We calculated the volume per atom and density of 9 crystals of space group Pm-3m at the r2SCAN level with the unnamed code. The values are listed in the table below. The mean atomic mass listed in the table is not a calculated quantity but follows directly from the chemical formula.

| crystal | volume per atom (Å³) | mean atomic mass (u) | density (g/cm³) |
|---|---|---|---|
| Mg | 26.83 | 24.30 | 1.5 |
| K | 80.13 | 39.10 | 0.8 |
| TiCo3H | 9.44 | 45.13 | 7.9 |
| Cr | 12.47 | 52.00 | 6.9 |
| Cd | 25.54 | 112.41 | 7.3 |
| Sb | 29.43 | 121.76 | 6.9 |
| La3PbC | 28.78 | 127.19 | 7.3 |
| Re | 16.82 | 186.21 | 18.4 |
| Ir | 16.61 | 192.22 | 19.2 |

Ir shows the highest density of all entries, 19.2 g/cm³. At the other end of the range lies K, with 0.8 g/cm³. On the whole, the mean atomic mass tends to be higher where the density is higher. TiCo3H and Sb depart from this trend: TiCo3H has the higher density (7.9 g/cm³ against 6.9 g/cm³), yet its mean atomic mass is lower (45.13 u against 121.76 u). Sb has heavier atoms than TiCo3H but is nonetheless less dense. The explanation lies in the volume per atom, 29.43 Å³ against 9.44 Å³, as density is obtained by dividing the mean atomic mass by this volume.